Listed below are 9 crystals that contain silicon together with their Poisson's ratio, bulk modulus, mean nearest-neighbour distance and shear modulus. Each value comes from a calculation with HSE06 in VASP.

\begin{tabular}{lrrrr}
\hline
crystal & Poisson's ratio & bulk modulus (GPa) & mean nearest-neighbour distance (Å) & shear modulus (GPa) \\
\hline
SiGeSn2O8 (I-4m2) & 0.32 & 219 & 1.7484 & 87.40 \\
ZrSiGeSnO8 (I-4m2) & 0.31 & 211 & 1.7547 & 92.95 \\
ZrHfSiGeO8 (I-4m2) & 0.30 & 227 & 1.7528 & 102.53 \\
ZrSiO4 (I4\_1/amd) & 0.30 & 229 & 1.7075 & 107.89 \\
Mg2SiPbP4 (I-4) & 0.29 & 67 & 2.3668 & 31.78 \\
Cd2Si2SbAs3 (C2) & 0.28 & 64 & 2.4599 & 32.99 \\
In2CdSiAs4 (I-42m) & 0.27 & 60 & 2.4703 & 32.83 \\
NbCoSi (half-Heusler) & 0.26 & 217 & 2.4078 & 124.57 \\
Ga2CdSiAs4 (I-42m) & 0.25 & 71 & 2.4215 & 41.87 \\
\hline
\end{tabular}

The Poisson's ratio ranges from 0.25 for Ga2CdSiAs4 to 0.32 for SiGeSn2O8. The Poisson's ratio and the mean nearest-neighbour distance mostly move in opposite directions. A crystal with a higher Poisson's ratio usually has a smaller mean nearest-neighbour distance. One exception: Cd2Si2SbAs3 has a higher Poisson's ratio than NbCoSi (0.28 against 0.26), while the mean nearest-neighbour distance of Cd2Si2SbAs3 is larger (2.4599 Å against 2.4078 Å).